Below are 13 films with (0001) faces with their surface energy and mean nearest-neighbour distance, all computed with EAM using LAMMPS 22 Jul 2025.

```
crystal      crystal structure    film  surface energy (J/m²)  mean nearest-neighbour distance (Å)
Al(0001)                   hcp  11.7 Å                    0.8                                 2.82
Ag(0001)                  R-3m   7.3 Å                    0.9                                 2.86
Co3W(0001)            P6_3/mmc   6.1 Å                    2.0                                 2.48
TaCo3(0001)               R-3m   4.1 Å                    2.0                                 2.51
Au(0001)              P6_3/mmc  16.7 Å                    0.8                                 2.84
Co(0001)              P6_3/mmc  18.2 Å                    2.3                                 2.49
W3Mo(0001)                R-3m   5.5 Å                    3.2                                 2.65
AgAu2(0001)          CdI2 type   7.0 Å                    1.1                                 2.84
Cu(0001)                   hcp  12.5 Å                    1.2                                 2.53
CuAu2(0001)              P-3m1  19.8 Å                    1.0                                 2.69
Zr(0001)                P6/mmm  14.7 Å                    1.7                                 3.00
Pb(0001)                   hcp  11.7 Å                    0.3                                 3.44
Ru(0001)                   hcp  17.0 Å                    3.0                                 2.66
```

Sorting by mean nearest-neighbour distance roughly reverses the order by surface energy, with lower surface energies mostly among crystals of larger mean nearest-neighbour distance. The tendency fails for Zr(0001) compared with Al(0001). Its mean nearest-neighbour distance is larger (3.00 Å against 2.82 Å), but its surface energy is higher (1.7 J/m² against 0.8 J/m²). With almost equal mean nearest-neighbour distances, 2.69 Å for CuAu2(0001) and 2.66 Å for Ru(0001), the two crystals still differ clearly in surface energy: 1.0 J/m² against 3.0 J/m².